# Results for selenium interstitials in crystals that contain sulfur: defect formation energy, gap between filled and empty levels and maximum shift of a host atom

The table lists the defect formation energy, gap between filled and empty levels and maximum shift of a host atom of 12 selenium interstitials in crystals that contain sulfur, calculated with PBE+D3(BJ) in VASP.

\begin{tabular}{lrrrrr}
\hline
crystal & crystal structure & defect & defect formation energy (eV) & gap between filled and empty levels (eV) & max. shift of a host atom (Å) \\
\hline
Al4Se3S & P3m1 & Se interstitial, cell of 33 atoms & -0.30 & 1.065 & 0.861 \\
ZrSn3Se5S3 & Pm & Se interstitial, cell of 25 atoms & 0.74 & 0.458 & 1.089 \\
SiSnSe2S2 & Pm & Se interstitial, cell of 25 atoms & 0.98 & 0.428 & 0.706 \\
HfSnSe2S2 & P2/m & Se interstitial, cell of 25 atoms & 1.12 & 0.432 & 1.561 \\
Sn2Se3S & Pm & Se interstitial, cell of 25 atoms & 1.25 & 0.442 & 0.606 \\
ZrHf2Se3S3 & P3m1 & Se interstitial, cell of 37 atoms & 1.75 & 0.474 & 1.234 \\
Hf2SeS3 & P3m1 & Se interstitial, cell of 25 atoms & 1.97 & 0.586 & 1.199 \\
HfSnSeS3 & P3m1 & Se interstitial, cell of 25 atoms & 2.01 & 0.000 & 3.232 \\
Mo2SeS3 & P-3m1 & Se interstitial, cell of 37 atoms & 2.24 & 0.000 & 1.580 \\
W3Se2S4 & P3m1 & Se interstitial, cell of 37 atoms & 3.16 & 0.350 & 1.704 \\
W3MoSe4S4 & Cm & Se interstitial, cell of 25 atoms & 3.27 & 0.303 & 1.784 \\
WMoSe2S2 & P-6m2 & Se interstitial, cell of 25 atoms & 3.72 & 0.000 & 0.975 \\
\hline
\end{tabular}

The Se interstitial in WMoSe2S2 has the highest defect formation energy in the table, at 3.72 eV, and the Se interstitial in Al4Se3S the lowest, at −0.30 eV. Where the gap between filled and empty levels is larger, the defect formation energy is mostly lower. The Se interstitial in Hf2SeS3 departs from this tendency: its gap between filled and empty levels is larger than that of the Se interstitial in SiSnSe2S2 (0.586 eV against 0.428 eV), yet its defect formation energy is higher (1.97 eV against 0.98 eV).